VASP calculations with PBEsol provided the minimum optical phonon frequency, maximum zone-centre phonon frequency without LO shift and maximum atomic spin moment of the 6 crystals of three elements in the table. The mean atomic mass is not a result of the calculations. It follows from the chemical formula.

```
crystal,min. optical phonon at Γ (cm⁻¹),mean atomic mass (u),"max. phonon at Γ, no LO shift (cm⁻¹)",max. spin moment of an atom (μB)
Co2AgIr (Pmmm),96,104,230.11,1.46
FeCo2Pt (Pmmm),119,92,253.14,2.63
CrAuO2 (R-3m),113,70,617.53,2.81
FeNi2Pd (I4/mmm),166,70,257.25,2.92
MnGaNi2 (Heusler),170,61,259.62,3.28
NaCrS2 (R-3m),142,35,321.50,2.89
```

The highest and lowest values of the maximum zone-centre phonon frequency without LO shift are those of CrAuO2 (617.53 cm⁻¹) and Co2AgIr (230.11 cm⁻¹). Where the mean atomic mass is higher, the maximum zone-centre phonon frequency without LO shift is mostly lower. CrAuO2 and MnGaNi2 are one exception. CrAuO2 has the higher mean atomic mass of the two, 70 u compared with 61 u, while its maximum zone-centre phonon frequency without LO shift, 617.53 cm⁻¹, is higher than that of MnGaNi2, 259.62 cm⁻¹.